### Crystals of space group I-4m2 that contain sulfur compared by volume per atom and band gap

We calculated the volume per atom and band gap of 8 crystals of space group I-4m2 that contain sulfur with PBEsol, running the calculations in the unnamed code. The table gathers the results. Unlike the other values, the mean atomic mass is simply worked out from the formula of each crystal.

| crystal | volume per atom (Å³) | mean atomic mass (u) | band gap (eV) |
|---|---|---|---|
| Mg2MnS3 | 21.55 | 33 | 1.87 |
| Zn5Se2S3 | 20.43 | 58 | 1.62 |
| HfTiSi2S8 | 19.68 | 45 | 0.90 |
| Cd5Se2S3 | 26.02 | 82 | 0.72 |
| ZnCd4TeS4 | 25.17 | 77 | 0.37 |
| Hg5Se2S3 | 26.71 | 126 | 0.00 |
| In2GeTe2S2 | 25.89 | 89 | 0.00 |
| GeSb2Te2S2 | 27.35 | 91 | 0.00 |

A crystal with a larger band gap will, more often than not, have a lower mean atomic mass. The trend breaks for Zn5Se2S3 and HfTiSi2S8: Zn5Se2S3 has a larger band gap (1.62 eV, against 0.90 eV for HfTiSi2S8), but the mean atomic mass of Zn5Se2S3 is higher, at 58 u against 45 u. In Zn5Se2S3 1.62 eV, Cd5Se2S3 0.72 eV, Hg5Se2S3 0.00 eV, a single element is replaced by the next one down its group each time, and the band gap goes down with each replacement. Group the crystals by whether they contain tellurium. The 3 that do have a mean band gap of 0.12 eV, the others one of 1.02 eV.